For 9 crystals of three elements, the volume per atom, minimum optical phonon frequency and density were calculated with rev-vdW-DF2, using VASP 6.6.1. The results are given in the table below.

| crystal | volume per atom (Å³) | min. optical phonon at Γ (cm⁻¹) | density (g/cm³) |
|---|---|---|---|
| MgIn2H8 (P-3m1) | 14.713 | -48 | 2.69 |
| MgSn3O4 (I4mm) | 17.531 | 89 | 5.26 |
| In2TeSe (P-6m2) | 33.157 | 22 | 5.46 |
| Hg2SeS (Amm2) | 23.809 | 17 | 8.93 |
| SeSI4 (Cmmm) | 38.756 | -151 | 4.42 |
| ScBN2 (Pmma) | 9.995 | -269 | 3.48 |
| PtSO (P3m1) | 14.215 | 353 | 9.47 |
| Y2Ge2O5 (P-3m1) | 14.749 | -190 | 5.04 |
| Ge2IN (Pmn2_1) | 21.556 | -38 | 5.51 |

- The minimum optical phonon frequency ranges from -269 cm⁻¹ for ScBN2 to 353 cm⁻¹ for PtSO.
- As a general tendency, the density is higher where the minimum optical phonon frequency is higher.
- An exception is found in MgIn2H8 and Y2Ge2O5: although the minimum optical phonon frequency of MgIn2H8 is higher (-48 cm⁻¹ against -190 cm⁻¹), its density is lower than that of Y2Ge2O5 (2.69 g/cm³ against 5.04 g/cm³).
- Similarly, MgSn3O4 and Hg2SeS do not conform. The minimum optical phonon frequency of MgSn3O4, 89 cm⁻¹, is higher than the 17 cm⁻¹ of Hg2SeS. Even so, the density of MgSn3O4 (5.26 g/cm³) is lower than that of Hg2SeS (8.93 g/cm³).
- The mean minimum optical phonon frequency is 84 cm⁻¹ for the 3 crystals that contain oxygen and -78 cm⁻¹ for the others.

A remark on the table: any negative phonon frequency represents an imaginary one. The structure in question is therefore not stable as given.